For 8 crystals of space group C2/m, the density and volume per atom were calculated with MACE-MPA-0 using MACE. The results are tabulated below. No calculation was needed for the mean atomic mass, which followed from the formula.

```json
[
  {"crystal": "ZnPb5Te6", "density (g/cm³)": 7.7, "mean atomic mass (u)": 155.58, "volume per atom (Å³)": 33.427},
  {"crystal": "Ga3Pd7", "density (g/cm³)": 10.5, "mean atomic mass (u)": 95.41, "volume per atom (Å³)": 15.135},
  {"crystal": "Mg3CdO4", "density (g/cm³)": 4.8, "mean atomic mass (u)": 31.17, "volume per atom (Å³)": 10.676},
  {"crystal": "Nb3Cr2N5", "density (g/cm³)": 7.4, "mean atomic mass (u)": 45.27, "volume per atom (Å³)": 10.222},
  {"crystal": "InCuTe2", "density (g/cm³)": 7.1, "mean atomic mass (u)": 108.39, "volume per atom (Å³)": 25.396},
  {"crystal": "KTlPb2I6", "density (g/cm³)": 5.3, "mean atomic mass (u)": 141.93, "volume per atom (Å³)": 44.172},
  {"crystal": "Si2C", "density (g/cm³)": 2.8, "mean atomic mass (u)": 22.73, "volume per atom (Å³)": 13.371},
  {"crystal": "Si2Pb", "density (g/cm³)": 5.5, "mean atomic mass (u)": 87.79, "volume per atom (Å³)": 26.320}
]
```

A higher mean atomic mass tended to go with a larger volume per atom. Against this, Nb3Cr2N5 had a higher mean atomic mass than Si2C (45.27 u and 22.73 u), while its volume per atom was smaller (10.222 Å³ and 13.371 Å³). Of all entries, KTlPb2I6 gave the largest volume per atom (44.172 Å³) and Nb3Cr2N5 the smallest (10.222 Å³). The mean volume per atom was 34.640 Å³ for the 3 crystals that contain lead and 14.960 Å³ for all other entries.